# Computed defect formation energy and outward shift of the neighbours of point defects in crystals that contain niobium

The table below lists the defect formation energy and outward shift of the neighbours of 14 point defects in crystals that contain niobium. All values were calculated with MACE-MPA-0 in MACE 0.3.16.

```json
[
  {"crystal": "ZrNbO4", "crystal structure": "P-4m2", "defect": "O vacancy (next to 2 Zr), cell of 23 atoms", "defect formation energy (eV)": 5.34, "mean outward shift of neighbours (Å)": -0.046},
  {"crystal": "NbP", "crystal structure": "WC type", "defect": "P vacancy, cell of 35 atoms", "defect formation energy (eV)": 1.37, "mean outward shift of neighbours (Å)": 0.024},
  {"crystal": "Nb2InC", "crystal structure": "P6_3/mmc", "defect": "In vacancy, cell of 31 atoms", "defect formation energy (eV)": 1.84, "mean outward shift of neighbours (Å)": 0.004},
  {"crystal": "ZrTiNbN3", "crystal structure": "Imm2", "defect": "Ti vacancy, cell of 29 atoms", "defect formation energy (eV)": 2.57, "mean outward shift of neighbours (Å)": 0.115},
  {"crystal": "Nb2Mo2CN3", "crystal structure": "P3m1", "defect": "C-on-N antisite (site 2 of 3), cell of 32 atoms", "defect formation energy (eV)": 0.50, "mean outward shift of neighbours (Å)": -0.023},
  {"crystal": "NbWMo2", "crystal structure": "Cmm2", "defect": "W vacancy, cell of 35 atoms", "defect formation energy (eV)": 3.74, "mean outward shift of neighbours (Å)": -0.014},
  {"crystal": "Zr3Hf2NbN6", "crystal structure": "P2/m", "defect": "N vacancy (next to 2 Hf, 2 Nb and 2 Zr), cell of 23 atoms", "defect formation energy (eV)": 2.48, "mean outward shift of neighbours (Å)": -0.020},
  {"crystal": "Ti3NbC4", "crystal structure": "R-3m", "defect": "C vacancy (next to 3 Nb and 3 Ti), cell of 31 atoms", "defect formation energy (eV)": 0.55, "mean outward shift of neighbours (Å)": 0.077},
  {"crystal": "NbCr2", "crystal structure": "cubic Laves", "defect": "Nb vacancy, cell of 23 atoms", "defect formation energy (eV)": 3.94, "mean outward shift of neighbours (Å)": -0.018},
  {"crystal": "HfTi2NbO8", "crystal structure": "Cm", "defect": "Ti vacancy (site 2 of 2), cell of 35 atoms", "defect formation energy (eV)": 6.47, "mean outward shift of neighbours (Å)": 0.210},
  {"crystal": "Nb5CN4", "crystal structure": "I4/m", "defect": "N vacancy, cell of 29 atoms", "defect formation energy (eV)": 1.09, "mean outward shift of neighbours (Å)": -0.069},
  {"crystal": "TaNbC2", "crystal structure": "P4/mmm", "defect": "Nb-on-Ta antisite, cell of 32 atoms", "defect formation energy (eV)": 0.15, "mean outward shift of neighbours (Å)": 0.018},
  {"crystal": "Nb4CN2", "crystal structure": "I-4m2", "defect": "Nb vacancy (5-fold site), cell of 34 atoms", "defect formation energy (eV)": 2.32, "mean outward shift of neighbours (Å)": 0.010},
  {"crystal": "Ta2Nb3CN4", "crystal structure": "Cm", "defect": "Nb vacancy (next to 3 C and 3 N), cell of 29 atoms", "defect formation energy (eV)": 3.15, "mean outward shift of neighbours (Å)": 0.130}
]
```

Knowing the defect formation energy of a crystal here tells one little about its outward shift of the neighbours.

Only neutral defects are included. Their energies are given for exchange of atoms with the pure elements.